**Longitudinal speed of sound, Poisson's ratio and Young's modulus of crystals that contain cobalt**

We ran MACE-MPA-0 calculations in MACE 0.3.16 for 10 crystals that contain cobalt. The table shows the resulting longitudinal speed of sound, Poisson's ratio and Young's modulus.

```
crystal,structure,longitudinal speed of sound (km/s),Poisson's ratio,Young's modulus (GPa)
CoPd2Si6,Immm,5.60,0.44,54.9
CoNiIrSi6,P3m1,6.09,0.38,122.9
ErCo4Si,P-6m2,5.25,0.33,163.7
Co3PdSi3Ge,Pm,6.06,0.31,191.4
Co7Si4,P-6m2,6.73,0.35,198.2
MnFe3Co2,Cmmm,5.82,0.28,218.6
MnCo2Ni4PtB8,Cm,6.46,0.34,234.4
Al2CoRh,Imm2,6.90,0.27,269.0
CoNiB2,P4/mmm,8.47,0.34,355.7
FeCoB2,Amm2,7.84,0.24,375.0
```

In this table, longitudinal speed of sound and Young's modulus tend to rise together. CoNiIrSi6 breaks the pattern when set beside MnFe3Co2. Its longitudinal speed of sound is higher (6.09 km/s against 5.82 km/s). Its Young's modulus, however, is lower (122.9 GPa against 218.6 GPa).